Table of elastic constant C33, Young's modulus and effective hole mass for crystals of space group R-3m

The table covers 6 crystals of space group R-3m. For each one it lists the elastic constant C33, Young's modulus and effective hole mass, as calculated in SIESTA with WC.

| crystal | C33 (GPa) | Young's modulus (GPa) | hole mass (mₑ) |
|---|---|---|---|
| MgGeN2 | 413 | 355.7 | 0.649 |
| Sn2SeO3 | 151 | 106.1 | 1.882 |
| CaPbF4 | 134 | 74.8 | 4.517 |
| Sr2AsBr | 43 | 48.5 | 0.531 |
| Na4HgAs2 | 62 | 29.0 | 0.590 |
| Na4HgSb2 | 46 | 22.9 | 0.501 |

As a rule, the crystals with a larger effective hole mass also have a higher elastic constant C33, though the rule is not strict. A counterexample is CaPbF4, which has a larger effective hole mass than MgGeN2 (4.517 mₑ against 0.649 mₑ) and still an elastic constant C33 that is lower (134 GPa against 413 GPa). The largest effective hole mass in the table belongs to CaPbF4, at 4.517 mₑ, and the smallest to Na4HgSb2, at 0.501 mₑ.